## Crystals that contain indium: band gaps

Below are the calculated band gaps of 12 crystals that contain indium. The calculations used MS2 as implemented in GPAW 26.7.0. Structural relaxation was carried out in advance with r2SCAN, and the values were calculated for those structures. The mean atomic mass in the table comes from the formula of each crystal rather than from the calculations.

```json
[
  {"crystal": "InBi", "structure": "wurtzite", "band gap (eV)": 0.0, "mean atomic mass (u)": 162},
  {"crystal": "HfIn2CdO6", "structure": "P-6m2", "band gap (eV)": 0.0, "mean atomic mass (u)": 62},
  {"crystal": "InIr3", "structure": "Cu3Au type", "band gap (eV)": 0.0, "mean atomic mass (u)": 173},
  {"crystal": "GaIn3Te4", "structure": "I422", "band gap (eV)": 0.2, "mean atomic mass (u)": 116},
  {"crystal": "AlGa4InAs6", "structure": "P3m1", "band gap (eV)": 0.5, "mean atomic mass (u)": 73},
  {"crystal": "In4AsP3", "structure": "Pm", "band gap (eV)": 0.7, "mean atomic mass (u)": 78},
  {"crystal": "AlInAg2Te4", "structure": "I-4", "band gap (eV)": 0.9, "mean atomic mass (u)": 108},
  {"crystal": "AlGa4InN6", "structure": "P3m1", "band gap (eV)": 0.9, "mean atomic mass (u)": 42},
  {"crystal": "Al5Ga3In4As6P6", "structure": "P1", "band gap (eV)": 1.1, "mean atomic mass (u)": 60},
  {"crystal": "AlGa4InP6", "structure": "P3m1", "band gap (eV)": 1.5, "mean atomic mass (u)": 51},
  {"crystal": "GaIn3O6", "structure": "R3", "band gap (eV)": 1.6, "mean atomic mass (u)": 51},
  {"crystal": "AlGaInP3", "structure": "P3m1", "band gap (eV)": 1.6, "mean atomic mass (u)": 51}
]
```

The series AlGa4InN6 0.9 eV, AlGa4InP6 1.5 eV, AlGa4InAs6 0.5 eV differs in a single element, taken from successive rows of one group, and its band gap goes up at some steps and down at others. In most pairs of crystals, the one with the higher mean atomic mass has the smaller band gap. The tendency does not hold for AlInAg2Te4 and HfIn2CdO6. Although the mean atomic mass of AlInAg2Te4 is higher (108 u compared with 62 u), its band gap of 0.9 eV is larger than the 0.0 eV of HfIn2CdO6. Likewise, AlGa4InP6 has the higher mean atomic mass when set against AlGa4InN6, at 51 u versus 42 u, while its band gap, at 1.5 eV, is larger than the 0.9 eV of AlGa4InN6.